We calculated the mean nearest-neighbour distance, formation energy and effective electron mass of 14 crystals that contain aluminium with WC, using SIESTA. The table collects the results.

```
crystal            mean nearest-neighbour distance (Å)  formation energy (eV/atom)  electron mass (mₑ)
Al3In2As4P (Imm2)                                2.489                       -0.37                0.08
Al5Sb4As (R3m)                                   2.615                       -0.19                0.11
AlCuSe2 (I-42d)                                  2.425                       -0.57                0.12
Y2AlInN4 (P3m1)                                  2.098                       -1.26                0.17
Al2Ga3InN6 (P31m)                                1.938                       -0.94                0.20
AlGa2InO6 (R3)                                   1.943                       -2.13                0.24
Al2GaInO6 (R3)                                   1.930                       -2.51                0.29
ScAlGa2O6 (R3)                                   1.932                       -2.74                0.37
LiAlGeO4 (I-4)                                   1.816                       -2.30                0.46
Al3GaOs2 (C2)                                    2.585                       -0.44                0.54
Lu2ScAlO6 (C2/m)                                 1.975                       -3.52                0.55
Al2InF9 (P-3m1)                                  1.842                       -3.17                0.63
LaLuAl2O6 (Imm2)                                 1.978                       -3.45                0.85
LaYAl2O6 (R32)                                   1.987                       -3.59                1.23
```

The effective electron mass ranges from 0.08 mₑ for Al3In2As4P up to 1.23 mₑ for LaYAl2O6. Crystals with a higher formation energy mostly have a smaller effective electron mass. Al3GaOs2 and AlGa2InO6 go against this. Al3GaOs2 has the higher formation energy, -0.44 eV/atom to -2.13 eV/atom, while its effective electron mass of 0.54 mₑ is larger than the 0.24 mₑ of AlGa2InO6. Lu2ScAlO6 (formation energy -3.52 eV/atom) and LaYAl2O6 (formation energy -3.59 eV/atom) are nearly level in formation energy. In effective electron mass they differ clearly, 0.55 mₑ against 1.23 mₑ.